# Crystals that contain tungsten compared by density and minimum optical phonon frequency

For 8 crystals that contain tungsten we computed the density and minimum optical phonon frequency at the CHGNet 0.3.0 level in the chgnet package. The results are given in the following table.

```
crystal  structure  density (g/cm³)  min. optical phonon at Γ (cm⁻¹)
NbWO5         I4mm             4.47                             −177
WSiO5         I4mm             4.60                              −27
WSnO5         I4mm             4.76                              −90
W3MoO12       Pmmm             6.06                             −201
WO3      ReO3 type             6.67                             −158
HfWO5           Pm             7.39                              −62
Hf2VWO8       Cmmm             8.18                             −182
NbW           Cmmm            13.44                               68
```

The minimum optical phonon frequency does not follow the density in any obvious way here. The minimum optical phonon frequency is highest for NbW (68 cm⁻¹) and lowest for W3MoO12 (−201 cm⁻¹). In the phonon table, negative frequencies stand for imaginary ones, which means the structure is not stable in this form.